Calculated elastic constant C12, maximum zone-centre phonon frequency without LO shift, elastic constant C11 and elastic constant C44 of crystals of space group F-43m that contain cobalt

Below are calculated elastic constant C12, maximum zone-centre phonon frequency without LO shift, elastic constant C11 and elastic constant C44 for 6 crystals of space group F-43m that contain cobalt. The method throughout is MACE-MPA-0, and the code is MACE.

```
crystal   C12 (GPa)  max. phonon at Γ, no LO shift (cm⁻¹)  C11 (GPa)  C44 (GPa)
TaVCo4        150.9                                 344.2        276         67
TaNbCo4       195.2                                 324.4        331         84
NbMnAlCo      127.7                                 321.8        272        115
AlCoNiCu      162.7                                 297.7        169        120
GaCoNiCu      161.6                                 214.6        156        109
InCoNiCu      146.9                                 204.5        133         63
```

On the whole, the elastic constant C11 goes up as the maximum zone-centre phonon frequency without LO shift goes up. Expect some exceptions. Take TaVCo4 (maximum zone-centre phonon frequency without LO shift 344.2 cm⁻¹, elastic constant C11 276 GPa) and TaNbCo4 (maximum zone-centre phonon frequency without LO shift 324.4 cm⁻¹, elastic constant C11 331 GPa). The first has the higher maximum zone-centre phonon frequency without LO shift, but its elastic constant C11 is lower, which goes against the trend. Averaged over the 3 crystals that contain nickel, the maximum zone-centre phonon frequency without LO shift is 238.9 cm⁻¹, compared with 330.1 cm⁻¹ for the remaining ones.